How films with (100) faces compare in band gap and ionisation energy

What follows are the calculated band gap and ionisation energy of 8 films with (100) faces. The method was PBE, and the program was CP2K.

```
crystal         crystal structure                    film  band gap (eV)  ionisation energy (eV)
HfO2(100)                I4_1/amd                   4.0 Å          4.312                     7.1
AlGaO3(100)                  C2/m                  17.7 Å          2.952                     6.9
Zn3SO2(100)                  Imm2                   7.0 Å          1.788                     6.1
SrI2(100)                    Pnma                  12.6 Å          3.834                     6.2
ZnGeN2(100)                Pna2_1                   8.3 Å          1.063                     5.5
KAlHF3(100)                     –   7 Å, H at the surface          5.585                     7.1
NbSi2BiO8(100)              I-4m2                   3.4 Å          1.286                     6.8
Mg2Zn2HF7(100)                  –  13 Å, H at the surface          2.274                     6.2
```

The mean ionisation energy comes to 5.9 eV for the 3 crystals that contain zinc. It comes to 6.8 eV for all the others. The band gap and the ionisation energy mostly move together. A larger band gap usually comes with a higher ionisation energy. SrI2(100) and NbSi2BiO8(100) go against this tendency. SrI2(100) has the larger band gap, 3.834 eV against 1.286 eV. Yet its ionisation energy is lower, 6.2 eV against 6.8 eV.